# Mercury-doped crystals and their calculated change in volume per atom, substitution energy and distance to the site's neighbours

The table below lists the change in volume per atom, substitution energy and distance to the site's neighbours of 7 mercury-doped crystals, all calculated with LDA in the unnamed code.

```
crystal   crystal structure                                                              defect  change in volume (%)  substitution energy (eV)  mean distance to neighbours (Å)
InN                wurtzite                                          Hg-doped, cell of 36 atoms                 0.475                       3.3                            2.242
Sc2InN3               P-3m1  Hg-doped, +3% biaxial strain in the (0001) plane, cell of 24 atoms                 0.114                       3.0                            2.398
In                      fcc                                          Hg-doped, cell of 27 atoms                -0.380                       0.0                            3.245
In2Au          antifluorite                                          Hg-doped, cell of 24 atoms                 1.648                       0.7                            2.887
Nb3In                 Pm-3n                                          Hg-doped, cell of 32 atoms                -0.195                       0.2                            2.914
GaAlAs2                  Cm                                          Hg-doped, cell of 24 atoms                 1.603                       1.5                            2.560
Ga3InSb4                R3m                                          Hg-doped, cell of 32 atoms                 0.750                       0.6                            2.713
```

Crystals with a larger distance to the site's neighbours tend to have a lower substitution energy, although the trend is not without exceptions. Hg-doped In2Au and Hg-doped Ga3InSb4 show that the rule can fail. The distance to the site's neighbours is larger for Hg-doped In2Au (2.887 Å) than for Hg-doped Ga3InSb4 (2.713 Å), whereas the substitution energy is higher for Hg-doped In2Au (0.7 eV) than for Hg-doped Ga3InSb4 (0.6 eV). The distance to the site's neighbours ranges from 2.242 Å for Hg-doped InN to 3.245 Å for Hg-doped In.

We treat the defects as neutral and give their energies for the exchange of atoms with the pure elements.